The table below gives the Young's modulus and transverse speed of sound of 11 crystals of space group Pmm2 that contain silver, which I calculated with PET-MAD-S 1.6 in UPET.

```
crystal,Young's modulus (GPa),transverse speed of sound (km/s)
Al2CuAg,109.7,2.584
AlCuAg2,99.0,2.089
Cu2AgPt,121.7,1.880
InCuAg2,77.2,1.708
Ag2AuPd,94.0,1.640
Ag3Pd3Sn2,74.7,1.599
ZnAg6Sn,62.8,1.534
In2CuAg,54.8,1.519
InAg6Bi,50.7,1.332
Ag6SnBi,45.0,1.247
TlCdAg2,40.7,1.175
```

I see a general tendency for Young's modulus and transverse speed of sound to increase together. Cu2AgPt and Al2CuAg go against this: Cu2AgPt has the higher Young's modulus of the two (121.7 GPa against 109.7 GPa), yet its transverse speed of sound is lower (1.880 km/s against 2.584 km/s).